## Crystals that contain boron: volume per atom, maximum zone-centre phonon frequency without LO shift and effective electron mass

The volume per atom, maximum zone-centre phonon frequency without LO shift and effective electron mass of 17 crystals that contain boron were computed at the PBEsol level with the unnamed plane-wave code. The table below collects the results.

| crystal | volume per atom (Å³) | max. phonon at Γ, no LO shift (cm⁻¹) | electron mass (mₑ) |
|---|---|---|---|
| ScAl2B2N5 (R3m) | 9.299 | 1135.71 | 2.05 |
| Al2GaInBN5 (R3m) | 10.693 | 1111.17 | 0.28 |
| AlIn2B3N6 (P31m) | 9.610 | 1092.95 | 0.31 |
| RbBF4 (Cmcm) | 18.147 | 1066.74 | 0.63 |
| AgBF4 (Cmcm) | 13.499 | 1049.18 | 0.63 |
| BN (zinc blende) | 5.860 | 1046.12 | 0.38 |
| YAlBN3 (P3m1) | 11.124 | 1045.39 | 0.27 |
| Sc2Al3BN6 (Cm) | 11.237 | 961.51 | 1.78 |
| AlB5As2P4 (Cm) | 13.546 | 787.05 | 0.31 |
| B3SbAsP (Cm) | 14.100 | 761.26 | 0.29 |
| Ga3B2P5 (R3m) | 16.533 | 749.74 | 0.42 |
| Sc2InBN4 (R-3m) | 10.056 | 719.25 | 0.59 |
| GaBP2 (Ima2) | 15.601 | 717.60 | 0.34 |
| Ga2BP3 (Imm2) | 16.867 | 695.81 | 0.33 |
| Cu2B2SeS3 (C2) | 14.402 | 648.89 | 0.44 |
| Al3BAsP3 (Pmm2) | 18.582 | 620.16 | 0.39 |
| BSb (zinc blende) | 17.796 | 594.24 | 0.31 |

Volume per atom and maximum zone-centre phonon frequency without LO shift tended to move in opposite directions: where the volume per atom was larger, the maximum zone-centre phonon frequency without LO shift was mostly lower. One exception was RbBF4: its volume per atom was larger than that of Sc2InBN4 (18.147 Å³ against 10.056 Å³), yet its maximum zone-centre phonon frequency without LO shift was higher (1066.74 cm⁻¹ against 719.25 cm⁻¹). The comparison of Al2GaInBN5 with BN gave another exception. Al2GaInBN5 had the larger volume per atom, at 10.693 Å³ against 5.860 Å³, and yet its maximum zone-centre phonon frequency without LO shift was higher, at 1111.17 cm⁻¹ against 1046.12 cm⁻¹. The 7 crystals that contain nitrogen had a mean maximum zone-centre phonon frequency without LO shift of 1016.01 cm⁻¹, the others one of 769.07 cm⁻¹.